Crystals of two elements: density of states near the Fermi level and Fermi velocity

The table covers 17 crystals of two elements. Its columns give the density of states near the Fermi level and Fermi velocity, computed with r2SCAN in GPAW. Before these calculations, each crystal structure had been relaxed with PBE. Unlike the other values, the mean atomic mass is simply worked out from the formula.

```
crystal	structure	mean atomic mass (u)	DOS within 0.2 eV of the Fermi level (states/eV per atom)	mean Fermi velocity (×10⁵ m/s)
AlRh	CsCl type	64.95	0.26	5.89
TaSi2	I4/mmm	79.04	0.27	7.93
Al2Au	antifluorite	83.64	0.29	11.29
Al3Ag	P-6m2	47.20	0.31	11.04
Al3Ag	Cu3Au type	47.20	0.32	13.73
NbZn3	Cu3Au type	72.26	0.34	5.61
FeSi2	P4/mmm	37.34	0.34	2.46
LuAg2	I4/mmm	130.24	0.35	6.74
YGe	Cmcm	80.77	0.46	4.97
MnAl	P4/mmm	40.96	0.48	5.26
InSb	P4/mmm	118.29	0.49	9.89
SrN2	I4/mmm	38.54	0.52	5.02
CuO	P4_2/mmc	39.77	0.55	2.98
TaAl	R-3m	103.97	0.57	4.99
Ta2Cu	P4/mmm	141.82	0.60	4.62
Fe3Pd	Cu3Au type	68.49	0.96	3.12
Ni3Pt	Cu3Au type	92.79	1.23	2.96
```

- Crystals with a higher Fermi velocity tend to have a lower density of states near the Fermi level. The rule is not strict.
- TaAl and FeSi2 break the pattern. With 4.99 ×10⁵ m/s against 2.46 ×10⁵ m/s, TaAl has the higher Fermi velocity. Its density of states near the Fermi level of 0.57 states/eV per atom is higher than the 0.34 states/eV per atom of FeSi2.
- The same happens with Al3Ag (Cu3Au type) and AlRh. Of the two, Al3Ag (Cu3Au type) has the higher Fermi velocity: 13.73 ×10⁵ m/s as against 5.89 ×10⁵ m/s. But the density of states near the Fermi level of Al3Ag (Cu3Au type) is higher than that of AlRh, at 0.32 states/eV per atom as against 0.26 states/eV per atom.
- A near match in Fermi velocity (2.98 ×10⁵ m/s for CuO, 2.96 ×10⁵ m/s for Ni3Pt) does not mean a near match in density of states near the Fermi level. Here it is 0.55 states/eV per atom against 1.23 states/eV per atom.
- The highest density of states near the Fermi level belongs to Ni3Pt, with 1.23 states/eV per atom. The lowest density of states near the Fermi level belongs to AlRh, with 0.26 states/eV per atom.